Computed surface energy and ionisation energy of films with (100) faces

The table lists surface energy and ionisation energy for 11 films with (100) faces, calculated at the r2SCAN level with the unnamed plane-wave code.

| crystal | crystal structure | film | surface energy (J/m²) | ionisation energy (eV) |
|---|---|---|---|---|
| CeO2(100) | I4_1/amd | 8.5 Å | 0.734 | 5.59 |
| LiInO2(100) | I4_1/amd | 10.8 Å | 0.897 | 5.63 |
| SnO2(100) | rutile | 9.7 Å | 1.462 | 8.43 |
| ScZrTaO6(100) | P4_2nm | 7.2 Å | 1.320 | 7.90 |
| Ca4P2O(100) | I4/mmm | 4.5 Å | 0.784 | 3.16 |
| Ga3As2P(100) | Imm2 | 3.9 Å | 0.608 | 5.58 |
| CaLi2SiO4(100) | I-42m | 7.5 Å | 1.216 | 7.19 |
| AlInBAs3(100) | Imm2 | 7.6 Å | 0.608 | 4.60 |
| KLaTi2O6(100) | I-42m | 10.9 Å | 1.034 | 6.41 |
| Ba2HfSe4(100) | I4/mmm | 12.8 Å | 0.443 | 4.57 |
| Sr2FeCuSO3(100) | P4/nmm | 7.7 Å | 0.882 | 3.53 |

The surface energy of SnO2(100), 1.462 J/m², is the highest surface energy listed, while that of Ba2HfSe4(100), 0.443 J/m², is the lowest surface energy. Crystals with a higher surface energy mostly have a higher ionisation energy as well, though not without exception. Sr2FeCuSO3(100) and Ga3As2P(100) go against this tendency: Sr2FeCuSO3(100) has the higher surface energy (0.882 J/m² against 0.608 J/m²), yet its ionisation energy is lower (3.53 eV against 5.58 eV). Another counterexample comes from Ca4P2O(100), whose surface energy (0.784 J/m²) is higher than that of AlInBAs3(100) (0.608 J/m²). Its ionisation energy, however, is lower, at 3.16 eV versus 4.60 eV for AlInBAs3(100). Averaged over the 8 crystals that contain oxygen, the surface energy is 1.041 J/m², compared with 0.553 J/m² for the rest.